## Transverse speed of sound, elastic constant C11 and elastic constant C44 across crystals of space group Pm-3m

So what we're looking at is transverse speed of sound, elastic constant C11 and elastic constant C44 for 8 crystals of space group Pm-3m, all calculated with PBEsol in CP2K.

| crystal | transverse speed of sound (km/s) | C11 (GPa) | C44 (GPa) |
|---|---|---|---|
| LaB6 | 5.179 | 478.36 | 84.86 |
| LaRh3B | 2.730 | 320.48 | 58.60 |
| YIn3N4 | 3.673 | 286.85 | 112.45 |
| Mg3PCl3 | 3.870 | 110.68 | 34.73 |
| Sr3AsBr3 | 2.220 | 78.78 | 13.06 |
| Ca3ZnO | 3.227 | 76.70 | 41.44 |
| Sr3ZnO | 2.204 | 53.19 | 28.09 |
| Ba3ZnO | 1.802 | 52.03 | 17.82 |

Among these crystals, LaB6 has the highest transverse speed of sound, 5.179 km/s, while Ba3ZnO has the lowest, 1.802 km/s. A crystal with a higher elastic constant C11 here usually also has a higher transverse speed of sound, though it isn't a strict rule. If you compare LaRh3B with Mg3PCl3, it goes against the trend. LaRh3B has the higher elastic constant C11 (320.48 GPa against 110.68 GPa), and still its transverse speed of sound (2.730 km/s) is lower than that of Mg3PCl3 (3.870 km/s). Averaged over the 3 crystals that contain oxygen, the transverse speed of sound is 2.411 km/s, while the others come to 3.534 km/s.